# Crystals of space group R-3: band gaps

For 14 crystals of space group R-3, the following table gives the band gaps as calculated with MS2 in VASP. A relaxation with r2SCAN provides the crystal structures used here. The formula fixes the mean atomic mass, so this column does not depend on the calculations.

```
crystal	mean atomic mass (u)	band gap (eV)
YSc2AlO6	30	4.7
La2ScAlO6	45	4.7
La2YAlO6	49	4.7
La2AlInO6	52	4.6
RbSn2P3O12	34	4.3
Lu2YAlO6	56	4.2
RbSn2N3O12	31	3.2
ZrMnO3	39	2.6
BiSbO3	76	2.2
TiMnO3	30	1.8
MnGeO3	35	1.5
MnSnO3	44	0.5
TaV6N7	42	0.0
V6WN7	42	0.0
```

We find no clear connection between the band gap and the mean atomic mass of these crystals.